## Calculated maximum atomic spin moment and change in volume per atom of point defects in crystals that contain fluorine

Below are 8 point defects in crystals that contain fluorine with their maximum atomic spin moment and change in volume per atom, all computed with PBEsol using VASP.

\begin{tabular}{lrrrr}
\hline
crystal & crystal structure & defect & max. spin moment of an atom (μB) & change in volume (\%) \\
\hline
MgF2 & Pa-3 & S-doped, cell of 24 atoms & 0.484 & 6.8 \\
TiInF4 & P-43m & Hg-doped, cell of 24 atoms & 0.658 & 7.6 \\
InF3 & R-3c & Zn-doped, cell of 32 atoms & 0.216 & -3.2 \\
Mg3CdF8 & C2/m & 12.5\% O & 0.718 & 0.8 \\
BaIF & P4/nmm & 12.5\% O & 0.387 & 0.0 \\
ZrMnF6 & Fm-3m & Sc-doped, cell of 32 atoms & 4.485 & -3.5 \\
K2PtF6 & P-3m1 & 5.56\% O & 0.532 & 0.2 \\
CaF2 & I4/mmm & 6.25\% O, −2\% biaxial strain in the (001) plane & 0.666 & 0.8 \\
\hline
\end{tabular}

The table shows no clear relation between change in volume per atom and maximum atomic spin moment. Hg-doped TiInF4 has the largest change in volume per atom in the table (7.6 %), and Sc-doped ZrMnF6 has the smallest change in volume per atom (−3.5 %).